**Point defects in crystals that contain selenium: maximum shift of a host atom, maximum gap near the Fermi level and outward shift of the neighbours**

Using the unnamed code at the r2SCAN+D4 level, the maximum shift of a host atom, maximum gap near the Fermi level and outward shift of the neighbours were obtained for 8 point defects in crystals that contain selenium. They are listed below.

```
crystal     crystal structure                                                defect  max. shift of a host atom (Å)  max. gap near the Fermi level (eV)  mean outward shift of neighbours (Å)
In4TeSe2S                P3m1      Se-on-S antisite (site 1 of 2), cell of 48 atoms                          0.058                                0.65                                  0.06
Cd2SeS                  I-42d                    Se-on-S antisite, cell of 40 atoms                          0.089                                1.28                                  0.09
GaIn3TeSe3               P3m1                   In-on-Ga antisite, cell of 32 atoms                          0.213                                0.86                                  0.13
Zn4SeS3                 P-43m                          Se vacancy, cell of 31 atoms                          0.392                                2.52                                 −0.39
Bi2SeO5                  Aem2             O vacancy (site 4 of 6), cell of 31 atoms                          0.491                                2.04                                 −0.17
InCuSe2                 P-4m2                          Se vacancy, cell of 31 atoms                          0.566                                0.46                                  0.04
MgCdSe2                   R3m  Se vacancy (next to 3 Cd and 1 Mg), cell of 27 atoms                          0.640                                2.15                                 −0.34
ZnCd5Se3S3               P3m1            Se vacancy (site 2 of 3), cell of 47 atoms                          0.789                                1.29                                 −0.49
```

The outward shift of the neighbours tends to fall as the maximum shift of a host atom rises. The In-on-Ga antisite in GaIn3TeSe3 and the Se-on-S antisite in In4TeSe2S go against this: the In-on-Ga antisite in GaIn3TeSe3 has the larger maximum shift of a host atom (0.213 Å against 0.058 Å), yet its outward shift of the neighbours is larger (0.13 Å against 0.06 Å). The tendency also fails for the Se vacancy in InCuSe2 and the Se vacancy in Zn4SeS3. Although the Se vacancy in InCuSe2 has the larger maximum shift of a host atom of the two (0.566 Å, against 0.392 Å for the Se vacancy in Zn4SeS3), its outward shift of the neighbours is larger: 0.04 Å as opposed to −0.39 Å. The Se vacancy in ZnCd5Se3S3 has the largest maximum shift of a host atom in the table (0.789 Å) and the Se-on-S antisite in In4TeSe2S the smallest (0.058 Å).